## Comparison of density of states near the Fermi level and work function across films with (111) faces

The following values of density of states near the Fermi level and work function were computed for 6 films with (111) faces. All calculations were performed with HSE06 in the unnamed code. The calculations were performed on structures previously relaxed with PBEsol.

| crystal | film | DOS within 0.2 eV of the Fermi level (states/eV per atom) | work function (eV) |
|---|---|---|---|
| Ti2Co3Pt15(111) | 11 Å, Ti at the surface | 0.6 | 5.3 |
| Fe2Co3Pt15(111) | 11 Å, Fe at the surface | 0.5 | 5.2 |
| V(111) | 8 Å, V at the surface | 0.9 | 3.9 |
| Ta2V7(111) | 8 Å, Ta at the surface | 1.1 | 3.1 |
| V7W2(111) | 8 Å, W at the surface | 0.6 | 4.1 |
| CoPt3(111) | 11 Å, Co at the surface | 0.5 | 5.3 |

The table may be divided into the 3 crystals that contain vanadium and the others. The mean work function is 3.7 eV in the first group and 5.3 eV in the second. Crystals with a higher density of states near the Fermi level are generally found to have a smaller work function, although the trend is not followed in every case. An exception to this is found in Ti2Co3Pt15(111) and Fe2Co3Pt15(111). The density of states near the Fermi level of Ti2Co3Pt15(111) is higher (0.6 states/eV per atom against 0.5 states/eV per atom), yet its work function is larger, at 5.3 eV compared with 5.2 eV.